The values in the table come from PBEsol+DMFT calculations in w2dynamics and give the maximum lasting d-shell moment and quasiparticle mass enhancement of 9 crystals of space group I4/mmm that contain nickel. We use crystal structures that were relaxed beforehand with r2SCAN. DMFT describes the paramagnet at 600 K. The formula fixes the mean atomic mass, so this column does not depend on the calculations.

| crystal | max. lasting moment of a d shell (μB) | mass enhancement | mean atomic mass (u) |
|---|---|---|---|
| GaNi4Sn2Sb | 0.086 | 1.23 | 83 |
| VNi3 | 0.250 | 1.41 | 57 |
| CoNi3 | 1.376 | 2.89 | 59 |
| CaNi2Ge2 | 0.071 | 1.22 | 61 |
| TaNi3 | 0.031 | 1.19 | 89 |
| InNiSn | 0.042 | 1.13 | 97 |
| NbAl5Ni2 | 0.077 | 1.08 | 43 |
| Al2Ni5Cu | 0.133 | 1.51 | 51 |
| InNi2Cu | 0.053 | 1.34 | 74 |

CoNi3 has the largest quasiparticle mass enhancement in the table, 2.89, and NbAl5Ni2 has the smallest, 1.08. The table shows a general tendency for the maximum lasting d-shell moment to increase along with the quasiparticle mass enhancement, although not in every case. Compared with NbAl5Ni2, TaNi3 has a larger quasiparticle mass enhancement, 1.19 against 1.08, but a maximum lasting d-shell moment that is smaller, 0.031 μB against 0.077 μB.